# Sheets that contain sulfur: mean nearest-neighbour distance and work function

Below are the mean nearest-neighbour distance and work function of 9 sheets that contain sulfur. All values come from PBE+D3(BJ) calculations run in the unnamed plane-wave code.

```json
[
  {"crystal": "Hf3SnSe2S6", "form": "2 layers", "mean nearest-neighbour distance (Å)": 2.57, "work function (eV)": 6.197},
  {"crystal": "Ta2NiS5", "form": "single layer", "mean nearest-neighbour distance (Å)": 2.34, "work function (eV)": 5.478},
  {"crystal": "TaSnS4", "form": "single layer", "mean nearest-neighbour distance (Å)": 2.49, "work function (eV)": 5.545},
  {"crystal": "GeSeS", "form": "2 layers", "mean nearest-neighbour distance (Å)": 2.47, "work function (eV)": 5.672},
  {"crystal": "TaS2", "form": "turned 180°, S over a hollow", "mean nearest-neighbour distance (Å)": 2.47, "work function (eV)": 5.952},
  {"crystal": "TaWS4", "form": "4 layers", "mean nearest-neighbour distance (Å)": 2.42, "work function (eV)": 5.855},
  {"crystal": "VSnS4", "form": "2 layers", "mean nearest-neighbour distance (Å)": 2.39, "work function (eV)": 5.974},
  {"crystal": "TaSeS", "form": "single layer", "mean nearest-neighbour distance (Å)": 2.50, "work function (eV)": 4.848},
  {"crystal": "VS2", "form": "2 layers", "mean nearest-neighbour distance (Å)": 2.33, "work function (eV)": 5.530}
]
```

The largest work function in the table belongs to Hf3SnSe2S6, at 6.197 eV, and the smallest to TaSeS, at 4.848 eV. As far as this table goes, knowing the work function says little about the mean nearest-neighbour distance. For the rest of the table the mean work function is 5.556 eV, whereas the 3 crystals that contain tin average 5.905 eV.